# Table of shear modulus, minimum direct gap, Debye temperature and bulk modulus for crystals that contain oxygen

The table below lists the shear modulus, minimum direct gap, Debye temperature and bulk modulus of 8 crystals that contain oxygen, calculated with PBEsol in the unnamed plane-wave code.

\begin{tabular}{lrrrr}
\hline
crystal & shear modulus (GPa) & minimum direct gap (eV) & elastic Debye temperature (K) & bulk modulus (GPa) \\
\hline
MgTiTa2O8 (P2) & 81 & 2.848 & 504.93 & 181 \\
LuNbO4 (P2/c) & 68 & 3.595 & 431.37 & 164 \\
Li2NbVO6 (R-3) & 103 & 1.388 & 754.12 & 149 \\
HfSiN2O (Cc) & 52 & 3.749 & 414.26 & 139 \\
YInCO (P6\_3mc) & 71 & 1.138 & 449.18 & 136 \\
PNO (I2\_12\_12\_1) & 53 & 5.567 & 620.77 & 49 \\
AsNO (I2\_12\_12\_1) & 26 & 2.975 & 348.41 & 40 \\
AlGaP2O8 (C2) & 25 & 4.940 & 401.49 & 14 \\
\hline
\end{tabular}

The minimum direct gap is largest for PNO and smallest for YInCO, at 5.567 eV and 1.138 eV respectively. A larger minimum direct gap mostly goes with a lower shear modulus in this table. Compare PNO and AsNO: the minimum direct gap is 5.567 eV for PNO and 2.975 eV for AsNO, so PNO has the larger minimum direct gap. Its shear modulus, however, is higher: 53 GPa against 26 GPa. The 3 crystals that contain nitrogen have a mean minimum direct gap of 4.097 eV. The others have a mean of 2.782 eV.